For 20 crystals that contain tellurium, the density and volume per atom were calculated in the unnamed plane-wave code with PBE. The results are tabulated here. The column of mean atomic mass comes from the chemical formula alone.

```
crystal                     density (g/cm³)  mean atomic mass (u)  volume per atom (Å³)
Pt2Te (P6/mmm)                         15.1                172.59                 18.93
BiTe (P4mm)                             8.5                168.29                 32.79
Pb4Te3Se (Pm-3m)                        7.8                161.32                 34.20
Pb5Te2Se3 (I4/mmm)                      7.9                152.81                 32.29
HfTe4 (P-43m)                           6.5                137.78                 35.21
SnTe3 (Fm-3m)                           7.2                125.38                 28.79
PdTe5 (P-43m)                           5.0                124.07                 40.85
SnTe (Cccm)                             4.8                123.16                 42.41
AsTe5 (R-3m)                            6.1                118.82                 32.48
ZrSnTe3 (cubic perovskite)              5.6                118.55                 35.16
Cd3Te2 (P-4m2)                          4.8                118.49                 41.06
NbMoTe4 (P-3m1)                         6.9                116.54                 28.16
RhRu4Te (F-43m)                        10.9                105.80                 16.12
In2Te2S (P4/mmm)                        5.0                103.38                 34.56
ZnBe2Te5 (I4/m)                         5.9                 90.18                 25.55
Sc2GeTe2 (P4/mmm)                       3.3                 83.55                 42.22
K3Te2 (R-3c)                            3.0                 74.50                 41.88
TeF (zinc blende)                       4.9                 73.30                 24.63
Ga2TeS5 (I4)                            3.4                 53.42                 26.44
K3TeH (P4/mmm)                          1.8                 49.18                 46.35
```

The highest density belongs to Pt2Te, at 15.1 g/cm³. The lowest density belongs to K3TeH, at 1.8 g/cm³. A higher mean atomic mass mostly goes with a higher density in this table. HfTe4 runs against this: its mean atomic mass is higher than that of RhRu4Te (137.78 u against 105.80 u), yet its density is lower (6.5 g/cm³ against 10.9 g/cm³). Density is mean atomic mass over volume per atom. For HfTe4 the mass is larger, but the volume per atom is 35.21 Å³ against 16.12 Å³ for RhRu4Te, so HfTe4 comes out less dense.

As a rule PBE gives slightly larger volumes than experiment, hence slightly lower densities.